**On the maximum atomic spin moment, distance to the site's neighbours and change in volume per atom of point defects in crystals that contain tin**

In the table that follows, 6 point defects in crystals that contain tin are listed together with their maximum atomic spin moment, distance to the site's neighbours and change in volume per atom. These values were not measured but calculated, with PBE+D3(BJ) in the unnamed plane-wave code.

| crystal | crystal structure | defect | max. spin moment of an atom (μB) | mean distance to neighbours (Å) | change in volume (%) |
|---|---|---|---|---|---|
| SnPb2I6 | P-3m1 | Se-doped, cell of 36 atoms | 0.249 | 2.915 | -2.0 |
| Sn4Se3S5 | Cm | P-doped, cell of 24 atoms | 0.268 | 2.623 | -1.4 |
| SnSeS | P3m1 | N-doped, cell of 36 atoms | 0.585 | 2.240 | -1.7 |
| SnS2 | CdI2 type | N-doped, +1.6% biaxial strain in the (0001) plane, cell of 27 atoms | 0.624 | 2.222 | -1.1 |
| MgSnO2 | Cm | F-doped, cell of 32 atoms | 0.017 | 2.353 | 1.5 |
| SnO | P4/nmm | Cu-doped, −0.75% biaxial strain in the (001) plane, cell of 32 atoms | 0.472 | 1.971 | -0.1 |

As a tendency, the maximum atomic spin moment decreased across the table as the distance to the site's neighbours increased. An exception was found in Se-doped SnPb2I6 and F-doped MgSnO2. Although the distance to the site's neighbours was larger for Se-doped SnPb2I6 (2.915 Å) than for F-doped MgSnO2 (2.353 Å), the maximum atomic spin moment of Se-doped SnPb2I6 was larger: 0.249 μB against 0.017 μB. The distance to the site's neighbours ranged from 1.971 Å for Cu-doped SnO to 2.915 Å for Se-doped SnPb2I6.